**Notes on crystals of space group P3m1: Young's modulus and elastic constant C13**

The following 11 crystals of space group P3m1 were calculated with PET-OMat-S. The program was UPET 0.3.1. The table shows their Young's modulus and elastic constant C13.

```
crystal       Young's modulus (GPa)  C13 (GPa)
ZnCd3SeS3                        51      36.46
SnPbSbN                          22      14.48
NaMgGa2Ge2                       26      26.39
HfTa2CrN4                       136     149.57
AgAuSn2                          34      45.00
Si3Pb2C5                        232      61.83
ScInPN                           79      59.85
Ga3In3Sb2As4                     63      26.17
Zn5HgS6                          79      39.62
HfCrWN3                         254     212.39
Al3GaB2N6                       263      99.22
```

Crystals with a higher elastic constant C13 tend to have a higher Young's modulus as well. The rule is not strict. Not every pair follows this. AgAuSn2 has an elastic constant C13 of 45.00 GPa, and Ga3In3Sb2As4 one of 26.17 GPa. The Young's modulus of AgAuSn2 is lower, however, at 34 GPa compared with 63 GPa. At the top of the range lies Al3GaB2N6, with a Young's modulus of 263 GPa. At the bottom lies SnPbSbN, with 22 GPa.

The results say nothing about whether every crystal here can be made. Several may exist only on paper.